Results for phosphorus-doped crystals that contain germanium, change in volume per atom, substitution energy and distance to the site's neighbours

With PET-OMAD-S in UPET, the change in volume per atom, substitution energy and distance to the site's neighbours were calculated for 15 phosphorus-doped crystals that contain germanium. The results are listed in the table.

| crystal | crystal structure | defect | change in volume (%) | substitution energy (eV) | mean distance to neighbours (Å) |
|---|---|---|---|---|---|
| Si4GeC3 | P-4m2 | P-doped, cell of 32 atoms | 4.0 | 1.40 | 2.20 |
| Si5Ge9 | R3m | P-doped, cell of 42 atoms | 0.0 | 0.43 | 2.41 |
| SiGe7 | R3m | P-doped, cell of 32 atoms | −0.3 | 0.38 | 2.43 |
| GeO2 | P4_2/mnm | P-doped, cell of 48 atoms | −1.1 | 0.31 | 1.75 |
| Si2GeSn | P-4m2 | P-doped, cell of 32 atoms | −0.7 | 0.29 | 2.36 |
| SiGe3 | P-6m2 | P-doped, cell of 32 atoms | −0.6 | 0.26 | 2.39 |
| Si5Ge7 | R3 | P-doped, cell of 24 atoms | −0.1 | 0.26 | 2.38 |
| Si3Ge2 | Cm | P-doped, cell of 30 atoms | −0.3 | 0.22 | 2.36 |
| Si3Ge3Sn2 | Cm | P-doped, cell of 32 atoms | −0.4 | 0.21 | 2.51 |
| Ge | R-3 | P-doped, cell of 32 atoms | −0.3 | 0.17 | 2.44 |
| Si9Ge5 | R3m | P-doped, cell of 42 atoms | −0.6 | 0.16 | 2.33 |
| Ge4Sn | R3m | P-doped, cell of 30 atoms | −2.0 | 0.09 | 2.41 |
| Si5Ge6Sn | Pmm2 | P-doped, cell of 24 atoms | −0.7 | 0.05 | 2.45 |
| TaGe2B | P3m1 | P-doped, cell of 36 atoms | −0.7 | −0.53 | 2.07 |
| SnGeSiC | R3m | P-doped, cell of 28 atoms | 3.7 | −1.21 | 2.24 |

In this table, no clear relation is seen between substitution energy and distance to the site's neighbours. Of all entries, the distance to the site's neighbours of P-doped Si3Ge3Sn2 is largest (2.51 Å). That of P-doped GeO2 is smallest (1.75 Å). The defects carry no charge. Energies are stated for exchange of atoms with the pure elements.